For this exercise I calculated the transverse speed of sound, elastic constant C12 and Poisson's ratio of 10 crystals that contain tellurium with LDA, running CP2K 2026.2, and collected the results in the table below. The mean atomic mass column is taken from the formula, not from the calculations.

| crystal | structure | transverse speed of sound (km/s) | mean atomic mass (u) | C12 (GPa) | Poisson's ratio |
|---|---|---|---|---|---|
| GaTe | rock salt | 1.96 | 98.66 | 32 | 0.3071 |
| SnPb3Te3Se | P4/mmm | 1.96 | 150.26 | 56 | 0.2455 |
| ZnCdTe2 | P3m1 | 1.79 | 108.25 | 37 | 0.3272 |
| SnSb2Te2Se2 | R-3m | 1.85 | 110.77 | 42 | 0.3256 |
| Ge2TeSe | P4/mmm | 2.82 | 87.96 | 61 | 0.1880 |
| GeSb2Te2Se2 | R-3m | 2.22 | 104.18 | 25 | 0.2647 |
| ZnPb2Te2S | P-3m1 | 1.61 | 127.84 | 48 | 0.3424 |
| HgZnTe2 | P3m1 | 1.62 | 130.29 | 38 | 0.3325 |
| CdSnTeSe | P4/mmm | 2.00 | 109.42 | 56 | 0.2986 |
| CdPb2Te2S | P-3m1 | 1.73 | 135.68 | 40 | 0.3142 |

The highest Poisson's ratio in the table belongs to ZnPb2Te2S (0.3424), the lowest to Ge2TeSe (0.1880). In most cases, the crystals whose transverse speed of sound is higher are those whose Poisson's ratio is lower.

Compare CdSnTeSe with SnPb3Te3Se: with transverse speed of sound values of 2.00 km/s and 1.96 km/s, the transverse speed of sound of CdSnTeSe is higher. Its Poisson's ratio, however, is higher, at 0.2986 against 0.2455. Among the 5 crystals that contain selenium, the Poisson's ratio averages 0.2645. The remaining crystals average 0.3247.